Films that contain oxygen, calculated ionisation energy, band gap and electron affinity

Below are ionisation energy, band gap and electron affinity of 11 films that contain oxygen. All values were calculated with r2SCAN in the unnamed plane-wave code. All geometries come from an earlier relaxation with PBE.

```
crystal         crystal structure    film  ionisation energy (eV)  band gap (eV)  electron affinity (eV)
GeO2(110)                  rutile  12.7 Å                     8.3            1.8                    6.46
NaNbO3(10-11)                 R-3   8.9 Å                     6.7            4.2                    2.52
Al2O3(100)                   Pbcn  14.2 Å                     6.4            4.7                    1.68
YTaPb2O6(010)                Amm2  12.4 Å                     6.0            2.9                    3.07
SrMgO2(001)                  Pnma  11.4 Å                     5.7            3.3                    2.48
VO2(100)                     C2/m   5.7 Å                     5.6            0.4                    5.19
MgZn3O4(11-20)               R-3m   6.1 Å                     5.3            0.9                    4.33
In2CO(11-20)                  R3m   3.7 Å                     5.2            0.6                    4.53
Mg2ZnO3(001)                 Immm   9.1 Å                     4.6            1.9                    2.68
LaAgO2(11-20)            P6_3/mmc   9.6 Å                     4.2            2.7                    1.53
MgCoO2(100)                Pmn2_1   4.9 Å                     4.0            0.8                    3.25
```

Al2O3(100) has the largest band gap in the table, 4.7 eV, and VO2(100) the smallest, 0.4 eV. The electron affinity and the band gap tend to move in opposite directions: a larger electron affinity mostly comes with a smaller band gap. An exception: NaNbO3(10-11) has a larger electron affinity than LaAgO2(11-20) (2.52 eV against 1.53 eV), while its band gap is larger (4.2 eV against 2.7 eV).